Using GPAW with WC, we computed Young's modulus, elastic constant C13, elastic constant C33 and Poisson's ratio for 8 crystals of two elements. The values follow.

| crystal | Young's modulus (GPa) | C13 (GPa) | C33 (GPa) | Poisson's ratio |
|---|---|---|---|---|
| BP (wurtzite) | 372 | 28.57 | 465 | 0.136 |
| NbP (I4_1md) | 289 | 133.70 | 279 | 0.262 |
| NbAs (I4_1md) | 241 | 121.35 | 235 | 0.272 |
| GaP (wurtzite) | 125 | 40.79 | 186 | 0.260 |
| AlP (wurtzite) | 113 | 46.22 | 173 | 0.284 |
| GaAs (wurtzite) | 103 | 32.04 | 153 | 0.258 |
| BeTe (wurtzite) | 99 | 23.82 | 138 | 0.227 |
| AlAs (wurtzite) | 97 | 36.82 | 147 | 0.277 |

The highest Young's modulus belongs to BP (372 GPa), the lowest to AlAs (97 GPa). Broadly, a crystal with a higher Young's modulus also has a higher elastic constant C33. Compared with AlAs, BeTe has a higher Young's modulus (99 GPa, 97 GPa) and still a lower elastic constant C33 (138 GPa, 147 GPa). Down the group, the Young's modulus shows no steady trend: BP 372 GPa, AlP 113 GPa, GaP 125 GPa.